## The density and mean nearest-neighbour distance of crystals that contain carbon

For 10 crystals that contain carbon we have calculated the density and mean nearest-neighbour distance with PBE, using GPAW, and the results are collected in the following table. The mean atomic mass listed in the table follows from the formula of each crystal and does not depend on the calculations.

| crystal | density (g/cm³) | mean nearest-neighbour distance (Å) | mean atomic mass (u) |
|---|---|---|---|
| SnC3 (R3m) | 5.792 | 1.72 | 39 |
| Si3C (R-3) | 2.926 | 1.86 | 24 |
| GeSiC2 (P-4m2) | 4.547 | 1.93 | 31 |
| Si4Ge2SnC3 (Imm2) | 4.439 | 2.06 | 41 |
| SiSn2C (R3m) | 5.270 | 2.17 | 69 |
| Si3Ge2PbC2 (P3m1) | 5.744 | 2.21 | 58 |
| Zn3Cd3C2S2 (Cmm2) | 5.736 | 2.26 | 62 |
| Ti8Al4CN3 (P2/m) | 4.207 | 2.28 | 34 |
| HfVAlC (P-6m2) | 7.670 | 2.32 | 67 |
| GeSnPb4C2 (P3m1) | 8.313 | 2.46 | 131 |

In most cases, a crystal with a higher mean atomic mass also has a higher density, though this should be read as a tendency rather than a strict rule. The tendency does not hold for SiSn2C and SnC3. With a higher mean atomic mass (69 u against 39 u), SiSn2C still has a lower density (5.270 g/cm³ against 5.792 g/cm³). Although the atoms of SiSn2C are heavier, it is the less dense of the two, because they take up more room: 21.862 Å³ per atom against 11.091 Å³ for SnC3. Since density is the mean atomic mass divided by the volume per atom, this larger volume accounts for the result. If we separate out the 5 crystals that contain silicon, their mean density comes to 4.585 g/cm³, compared with 6.344 g/cm³ for the others.